### Substitution energy, distance to the site's neighbours and density of states near the Fermi level for germanium-doped crystals

I calculated the substitution energy, distance to the site's neighbours and density of states near the Fermi level of 13 germanium-doped crystals with PBEsol, using VASP 6.6.1, and put the results in the table below.

```
crystal   crystal structure                                                                defect  substitution energy (eV)  mean distance to neighbours (Å)  DOS within 0.4 eV of the Fermi level (states/eV per atom)
Zr6AlSn                Pm-3                                            Ge-doped, cell of 32 atoms                     -0.59                            3.051                                                      1.200
TiAl                 P4/mmm                                            Ge-doped, cell of 32 atoms                     -0.42                            2.798                                                      0.860
GaBi            zinc blende                                            Ge-doped, cell of 32 atoms                      0.56                            2.783                                                      0.135
Al3Cu                 P-3m1                                            Ge-doped, cell of 36 atoms                      0.40                            2.781                                                      0.320
CaIn2Si2               Cmm2                                            Ge-doped, cell of 30 atoms                     -0.41                            2.780                                                      0.216
AlBSb2                  R3m                                            Ge-doped, cell of 28 atoms                     -0.93                            2.749                                                      0.141
CoCuSi4                R-3m  Ge-doped, +4.5% biaxial strain in the (0001) plane, cell of 24 atoms                      0.36                            2.643                                                      0.343
Pt2MoSi3             Pmc2_1                                            Ge-doped, cell of 24 atoms                      0.59                            2.620                                                      0.220
Be4GaRe               F-43m                                            Ge-doped, cell of 48 atoms                      0.03                            2.589                                                      0.444
Al2Pt          antifluorite                                            Ge-doped, cell of 24 atoms                      0.62                            2.549                                                      0.381
Pt2Si                I4/mmm                                            Ge-doped, cell of 24 atoms                      1.09                            2.514                                                      0.266
NiPdSi                P-62m                                            Ge-doped, cell of 27 atoms                      0.86                            2.400                                                      0.279
CaFe2As2             I4/mmm                                            Ge-doped, cell of 25 atoms                      0.45                            2.311                                                      0.649
```

As a rough trend, the entries with a higher substitution energy have a smaller distance to the site's neighbours. One case that doesn't fit is Ge-doped GaBi compared with Ge-doped Be4GaRe. The substitution energy of Ge-doped GaBi is 0.56 eV and that of Ge-doped Be4GaRe is 0.03 eV, but the distance to the site's neighbours of Ge-doped GaBi (2.783 Å) is larger than the 2.589 Å of Ge-doped Be4GaRe. Taking only the 5 crystals that contain aluminium, the average distance to the site's neighbours is 2.786 Å. The remaining crystals average 2.580 Å. The defect energies are for neutral defects, with atoms exchanged with the pure elements.